## Results for crystals that contain silicon: effective hole mass and band gap

For 15 crystals that contain silicon, the effective hole mass and band gap were calculated with LDA, using SIESTA 5.4.2, and are collected in the following table. Before these calculations, the structures were relaxed with PBEsol. The mean atomic mass is not a result of the calculations but follows directly from the formula. Whether all of these crystals can actually be made is not shown by such calculations, and some exist only on paper.

```
crystal           hole mass (mₑ)  band gap (eV)  mean atomic mass (u)
Ti2Pt2SiGe (R3m)            0.71          0.873                 97.77
Hf3Si3N8 (Imm2)             1.90          1.412                 52.27
Si4GeSn (C222)              0.16          0.323                 50.61
Si4GeSn (C222_1)            0.16          0.362                 50.61
Si2PbC3 (P6_3mc)            0.52          0.407                 49.90
Si7Ge5 (Cm)                 0.16          0.350                 46.65
SnSiO4 (P2)                 4.55          2.057                 35.13
Y2Si2O7 (C2/m)              2.51          4.778                 31.45
Si2GeSnO8 (P2/m)            1.32          2.215                 31.29
Si2GeSnO8 (Pm)              1.38          2.107                 31.29
TiSi2Ge3N8 (Pm)             1.12          2.006                 31.00
Si3Ge3N8 (R-3m)             0.81          2.490                 29.59
MgZnSi2N4 (Pc)              1.13          3.723                 25.24
TiSi3O8 (Cmmm)              1.53          1.595                 21.68
Al4SiO8 (C2/m)              7.04          4.454                 20.31
```

A mean effective hole mass of 3.05 mₑ is found for the 6 crystals that contain oxygen, compared with 0.74 mₑ for the rest. The band gap and the effective hole mass broadly rise together: the crystals with a larger band gap mostly have a larger effective hole mass. This does not hold for Si3Ge3N8 and Hf3Si3N8. The band gap of Si3Ge3N8 is larger (2.490 eV against 1.412 eV), but its effective hole mass is smaller, at 0.81 mₑ against 1.90 mₑ.